### Table of work function and maximum atomic spin moment for sheets that contain tellurium

For 7 sheets that contain tellurium, the table gives work function and maximum atomic spin moment as calculated with LDA in GPAW. The crystal structures come from an earlier relaxation with rev-vdW-DF2.

| crystal | form | work function (eV) | max. spin moment of an atom (μB) |
|---|---|---|---|
| CrTe2 | 2 layers | 5.246 | 2.458 |
| HfCrTe2S2 | 2 layers | 5.453 | 2.374 |
| FeTe | 2 layers | 4.433 | 1.904 |
| HfVTe4 | 2 layers | 5.044 | 1.277 |
| HfVTe2S2 | 2 layers | 5.303 | 1.056 |
| VTeSe | 2 layers | 5.084 | 0.749 |
| VTe2 | turned 180°, Te over a hollow | 5.286 | 0.716 |

At 2.458 μB, the maximum atomic spin moment of CrTe2 is the largest in the table. At 0.716 μB, that of VTe2 is the smallest. Across this table, work function and maximum atomic spin moment are not clearly related.